In this table, 15 crystals of space group Imm2 appear with their minimum direct gap, density and effective hole mass. None of the numbers were measured. All were calculated with PBE in VASP. Not all of the crystals here are known to be makeable, and calculations like these cannot show it. Some exist only on paper.

```
crystal      minimum direct gap (eV)  density (g/cm³)  hole mass (mₑ)
HfTi2Ni3Sn3                    0.592            8.229           0.812
ZrTiPb2O6                      2.786            7.758           0.553
SnPb2Te2Se                     0.738            7.171           0.232
YScInN3                        1.529            6.121           0.634
CaHfAl2O6                      4.179            5.998           1.186
Zn2CdHg2S5                     0.553            5.602           0.220
LaScAl2O6                      3.698            5.264           1.116
Zr2SiGeO8                      2.197            5.160           1.819
MgCd2Te2S                      0.871            4.697           0.255
Zn3Cd4S7                       1.243            4.411           0.395
Mg3Zn5O8                       1.647            4.257           0.944
Ga5AsP4                        1.216            4.251           0.188
BaSi6N8                        3.642            3.786           1.751
Al3SbAsP                       1.121            3.467           0.234
Al3As2P                        1.613            3.206           0.268
```

Between minimum direct gap and density there is no evident trend across the listed crystals. Of all entries, HfTi2Ni3Sn3 has the highest density (8.229 g/cm³) and Al3As2P the lowest (3.206 g/cm³).